Here are the calculated formation energy, mean nearest-neighbour distance and density of states near the Fermi level of 12 crystals that contain platinum. Method: r2SCAN+rVV10, run in the unnamed plane-wave code. The mean atomic mass is not a calculated result. It follows from the formula.

| crystal | structure | formation energy (eV/atom) | mean nearest-neighbour distance (Å) | DOS within 0.2 eV of the Fermi level (states/eV per atom) | mean atomic mass (u) |
|---|---|---|---|---|---|
| Al3NiCuPt | Amm2 | -0.51 | 2.50 | 0.3 | 66.38 |
| TaPtSe2S2 | C2/m | -0.65 | 2.47 | 0.5 | 99.68 |
| Al3NiPt | P3m1 | -0.83 | 2.47 | 0.2 | 66.94 |
| PtWSe2S2 | C2/m | -0.34 | 2.44 | 0.4 | 100.16 |
| Pd4Pt2Si3 | Amm2 | -0.73 | 2.44 | 0.2 | 100.01 |
| Pt2Si | P-62m | -0.65 | 2.41 | 0.2 | 139.41 |
| PtMoS4 | C2/m | -0.49 | 2.41 | 0.5 | 69.88 |
| PtIr3Si3Ge | Pm | -0.67 | 2.40 | 0.2 | 116.08 |
| Ni3PtGe4 | Pm | -0.33 | 2.36 | 0.3 | 82.71 |
| CoPtSi4 | R-3m | -0.44 | 2.31 | 0.2 | 61.06 |
| CoNiPtSi3 | R3m | -0.33 | 2.30 | 0.5 | 66.16 |
| Pd5PtC2 | C2 | 0.16 | 2.05 | 0.4 | 93.90 |

In most cases, the crystal with the higher formation energy has the smaller mean nearest-neighbour distance. Not all crystals follow this. Al3NiCuPt has a higher formation energy than Pd4Pt2Si3, -0.51 eV/atom against -0.73 eV/atom. Its mean nearest-neighbour distance, 2.50 Å, is still larger than the 2.44 Å of Pd4Pt2Si3. The same holds for PtWSe2S2 and PtIr3Si3Ge. PtWSe2S2 has a higher formation energy than PtIr3Si3Ge (-0.34 eV/atom and -0.67 eV/atom). Its mean nearest-neighbour distance, however, is larger (2.44 Å and 2.40 Å).

These results say nothing about whether all the crystals can be made. Some exist only in calculations.